### Table of volume per atom and density for crystals of space group P6_3/mmc

Calculated values of volume per atom and density for 11 crystals of space group P6_3/mmc follow. Method: r2SCAN. Program: GPAW.

| crystal | volume per atom (Å³) | density (g/cm³) |
|---|---|---|
| RuB2 | 8.871 | 7.7 |
| CoCu3 | 11.556 | 9.0 |
| YTaN2 | 12.042 | 10.3 |
| Ti3AlC2 | 12.685 | 4.2 |
| Ta4AlC3 | 12.778 | 12.8 |
| BaRuO3 | 13.251 | 7.2 |
| Al3Ge | 16.609 | 3.8 |
| NaAgAs | 19.487 | 5.8 |
| Zr2InB | 19.776 | 6.5 |
| KLiS | 22.736 | 1.9 |
| K3P | 34.795 | 1.8 |

Where the density is higher, the volume per atom is mostly smaller. Against this, Ta4AlC3 has a higher density than RuB2 (12.8 g/cm³ against 7.7 g/cm³) but a larger volume per atom (12.778 Å³ against 8.871 Å³). Ta4AlC3 takes up more volume per atom than RuB2 but is still denser, since its mean atomic mass of 98 u exceeds the 41 u of RuB2. K3P has the largest volume per atom in the table (34.795 Å³), RuB2 the smallest volume per atom (8.871 Å³).